The table below lists the volume per atom and maximum zone-centre phonon frequency without LO shift of 7 crystals of space group Pm-3n. All values were calculated with EAM in LAMMPS 22 Jul 2025.

| crystal | volume per atom (Å³) | max. phonon at Γ, no LO shift (cm⁻¹) |
|---|---|---|
| AgMo3 | 16.6 | 323 |
| PtMo3 | 16.0 | 339 |
| TaW3 | 16.7 | 280 |
| Ta3Au | 18.9 | 196 |
| Ta3Pt | 18.1 | 213 |
| TaMo3 | 16.5 | 329 |
| TiMo3 | 16.4 | 331 |

The order by volume per atom is the order by maximum zone-centre phonon frequency without LO shift turned around, crystal for crystal.